Listed below are the minimum direct gap and mean nearest-neighbour distance of 11 crystals of space group Imm2 that contain sulfur. None of the values is taken from experiment: each was calculated with PBE, with SIESTA 5.4.2 used for the runs.

| crystal | minimum direct gap (eV) | mean nearest-neighbour distance (Å) |
|---|---|---|
| Na2Bi2SO3 | 1.628 | 2.3918 |
| Zn5TeSe3S | 1.133 | 2.4724 |
| InAsTeS2 | 0.387 | 2.5105 |
| Na3LiZn2S4 | 1.675 | 2.5196 |
| ScInTeS2 | 1.600 | 2.5421 |
| Mg3TeSeS | 2.068 | 2.6022 |
| Mg5TeSe3S | 2.082 | 2.6065 |
| Mg3Pb2SeS4 | 1.390 | 2.6246 |
| InBiTeS2 | 1.378 | 2.6602 |
| Cd5TeSe3S | 0.501 | 2.6630 |
| Cd3TeSeS | 0.541 | 2.6751 |

No clear relation between the mean nearest-neighbour distance and the minimum direct gap can be seen in this table.